## Computed maximum atomic spin moment and maximum gap near the Fermi level across point defects in crystals that contain lithium

The table below lists the maximum atomic spin moment and maximum gap near the Fermi level of 6 point defects in crystals that contain lithium, all calculated with MS2 in VASP. These values rest on structures that had already been relaxed with a different method, PBEsol.

```
crystal    crystal structure                                      defect  max. spin moment of an atom (μB)  max. gap near the Fermi level (eV)
LiO                    P-62m                   N-doped, cell of 36 atoms                             0.438                                 1.6
LiTa2AgO6                 R3  Ta vacancy (site 2 of 2), cell of 39 atoms                             0.485                                 1.6
LiLa4AuO8               Cmmm                  Ba-doped, cell of 28 atoms                             0.068                                 2.0
LiNbO3                   R-3                  Pb-doped, cell of 40 atoms                             0.434                                 2.4
LiBiCl6                  R-3                  Zn-doped, cell of 32 atoms                             0.044                                 2.9
BaLiF3      cubic perovskite                  Co-doped, cell of 40 atoms                             1.913                                 5.1
```

As for maximum atomic spin moment and maximum gap near the Fermi level, the table gives no sign that one tracks the other. Looking at maximum atomic spin moment alone, Co-doped BaLiF3 leads with 1.913 μB, and Zn-doped LiBiCl6 trails with 0.044 μB.